Table of ionisation energy and band gap for films with (010) faces that contain nitrogen

The data cover 13 films with (010) faces that contain nitrogen. For each one the table gives the ionisation energy and band gap. We calculated them with LDA, using CP2K. The crystal structures were relaxed with PBEsol before these calculations.

```
crystal          crystal structure                     film  ionisation energy (eV)  band gap (eV)
Al2In2AsN3(010)                 Cm                    3.5 Å                   5.525          1.869
GaInN2(010)                      –  12 Å, In at the surface                   5.489          0.541
B4PN3(010)                      Cm                    5.4 Å                   5.933          2.519
ZnGeN2(010)                 P2_1/c                    9.6 Å                   6.159          1.606
Ga3AlN4(010)                    Cm                    7.9 Å                   6.098          1.935
MgSiN2(010)                 Pna2_1                    6.5 Å                   5.831          2.664
ScInN2(010)                   C2/m                    6.5 Å                   4.725          0.311
Sc2InN3(010)                  Immm                    9.1 Å                   4.480          1.102
GaAl3N4(010)                    Cm                    7.8 Å                   5.951          2.476
Al3InN4(010)                    Cm                    4.8 Å                   5.514          1.117
B2AsN(010)                    C2/m                    6.6 Å                   5.166          0.360
Sc3AlN4(010)                  C2/m                    6.2 Å                   3.815          0.918
Y2Sc2InN5(010)                Immm                    4.7 Å                   3.955          0.970
```

As a rule of thumb, a larger band gap comes with a higher ionisation energy in this table. Some crystals do not follow it. MgSiN2(010) is an exception. Its band gap is larger than that of ZnGeN2(010) (2.664 eV against 1.606 eV). Yet its ionisation energy is lower: 5.831 eV against 6.159 eV.